### Calculated band gaps of crystals that contain germanium

Below are calculated band gaps for 6 crystals that contain germanium. The method throughout is LDA, and the code is GPAW 26.7.0 with local orbitals. No calculation is needed for the mean atomic mass: it follows from the chemical formula.

```
crystal           band gap (eV)  mean atomic mass (u)
TiGe2O6 (C222)            4.057                    32
Ge2SiN4 (P2_1/m)          3.076                    33
ZrGe2O6 (C222)            4.051                    37
Ge2SnO6 (C222)            2.608                    40
Si5Ge2Pb5 (P3m1)          0.000                   110
GePb3C2 (P3m1)            0.000                   120
```

The band gap and the mean atomic mass mostly move in opposite directions here, with a few crystals out of step. Take ZrGe2O6 (band gap 4.051 eV, mean atomic mass 37 u) and Ge2SiN4 (band gap 3.076 eV, mean atomic mass 33 u). The first has the larger band gap, but its mean atomic mass is higher, which goes against the trend. If we take only the 3 crystals that contain oxygen, the band gap averages 3.572 eV. Over the remaining crystals it averages 1.025 eV. The band gaps here come from LDA, which usually gives values below the measured ones.